The Poisson's ratio and lattice parameter b of 9 crystals of space group I2_12_12_1 that contain arsenic were calculated with PET-MAD-S 1.6 in UPET 0.3.1, and the results are collected in the following table.

```json
[
  {"crystal": "MgGeSbAs", "Poisson's ratio": 0.295, "b (Å)": 6.27},
  {"crystal": "MgSiSbAs", "Poisson's ratio": 0.286, "b (Å)": 6.22},
  {"crystal": "HgSiSbAs", "Poisson's ratio": 0.296, "b (Å)": 6.18},
  {"crystal": "CdPbAsP", "Poisson's ratio": 0.323, "b (Å)": 6.15},
  {"crystal": "CdSnAsP", "Poisson's ratio": 0.311, "b (Å)": 6.08},
  {"crystal": "ZnSnSbAs", "Poisson's ratio": 0.272, "b (Å)": 6.07},
  {"crystal": "ZnSiSbAs", "Poisson's ratio": 0.245, "b (Å)": 5.87},
  {"crystal": "ZnGeAsP", "Poisson's ratio": 0.245, "b (Å)": 5.59},
  {"crystal": "BeGeAsP", "Poisson's ratio": 0.202, "b (Å)": 5.31}
]
```

There is a general tendency for the lattice parameter b to be larger in crystals whose Poisson's ratio is higher, even if not every pair follows it. One exception is CdPbAsP compared with MgGeSbAs. Its Poisson's ratio of 0.323 exceeds the 0.295 of MgGeSbAs, while its lattice parameter b of 6.15 Å is smaller than the 6.27 Å of MgGeSbAs. Likewise, CdSnAsP has a higher Poisson's ratio than MgSiSbAs (0.311 versus 0.286), but its lattice parameter b is smaller, with 6.08 Å for CdSnAsP compared with 6.22 Å for MgSiSbAs.